Calculated values of band gaps are given for 15 crystals of space group P-42m that contain sulfur. The calculations used PBE in GPAW 26.7.0. The mean atomic mass is fixed by the formula and does not depend on the calculations.

```
crystal     band gap (eV)  mean atomic mass (u)
Cu2AuAsS4           0.000                    66
CaCdHg6S8           0.292                   101
ZnCdHg2S4           0.400                    88
Zr2HfTiS8           0.634                    55
ZrHf2TiS8           0.666                    63
Zn2CdHgS4           0.908                    72
InTl2SbS4           0.941                    97
Zr3HfS8             0.945                    59
MgCd3Se2S2          1.174                    73
Li2VCuS4            1.216                    32
CaZn6CdS8           1.862                    50
Li3PSe2S2           1.883                    34
MgZn6CdS8           1.951                    49
MgZn2CdS4           1.965                    49
Zn6BeCdS8           2.080                    48
```

Where the band gap is larger, the mean atomic mass is mostly lower. For MgCd3Se2S2 and Zr2HfTiS8 the order is different: MgCd3Se2S2 has the larger band gap (1.174 eV versus 0.634 eV), while its mean atomic mass (73 u) is higher than that of Zr2HfTiS8 (55 u).

InTl2SbS4 and Cu2AuAsS4 also run against the tendency. The band gap of InTl2SbS4 is larger (0.941 eV versus 0.000 eV), but its mean atomic mass is higher than that of Cu2AuAsS4 (97 u versus 66 u). Zn6BeCdS8 has the largest band gap (2.080 eV), while Cu2AuAsS4 has the smallest band gap (0.000 eV).

PBE tends to give band gaps below the measured values.